The distance to the site's neighbours, gap between filled and empty levels and substitution energy of 9 nitrogen-doped crystals that contain oxygen in this table come from HSE06 calculations in the unnamed plane-wave code.

| crystal | crystal structure | defect | mean distance to neighbours (Å) | gap between filled and empty levels (eV) | substitution energy (eV) |
|---|---|---|---|---|---|
| Ca2PtO4 | Pbam | N-doped, cell of 28 atoms | 1.9899 | 2.2 | 3.546 |
| La2MgHfO6 | P2_1/c | N-doped, cell of 40 atoms | 2.1509 | 2.4 | 5.621 |
| Na3InP2O8 | C2/m | N-doped, cell of 42 atoms | 1.6469 | 2.8 | 5.100 |
| SrRuTeO6 | P312 | N-doped, cell of 27 atoms | 1.9121 | 1.7 | 3.692 |
| GdTaO4 | C2/c | N-doped, cell of 24 atoms | 1.9418 | 2.4 | 5.519 |
| CaV2O5 | Pmmn | N-doped, cell of 32 atoms | 1.5685 | 2.9 | 3.619 |
| BaGeB2O6 | R-3 | N-doped, cell of 40 atoms | 1.4295 | 3.4 | 4.894 |
| MgVO3 | Cmcm | N-doped, cell of 40 atoms | 1.5663 | 3.2 | 3.854 |
| InAgSe2O8 | C2/m | N-doped, cell of 48 atoms | 1.7006 | 1.9 | 4.666 |

Crystals with a larger distance to the site's neighbours mostly have a smaller gap between filled and empty levels. The trend fails for N-doped La2MgHfO6 against N-doped SrRuTeO6. Distance to the site's neighbours: 2.1509 Å and 1.9121 Å. Gap between filled and empty levels: 2.4 eV and 1.7 eV. So N-doped La2MgHfO6 has the larger distance to the site's neighbours, yet its gap between filled and empty levels is larger.

The defects are neutral. Their energies refer to atoms exchanged with the pure elements.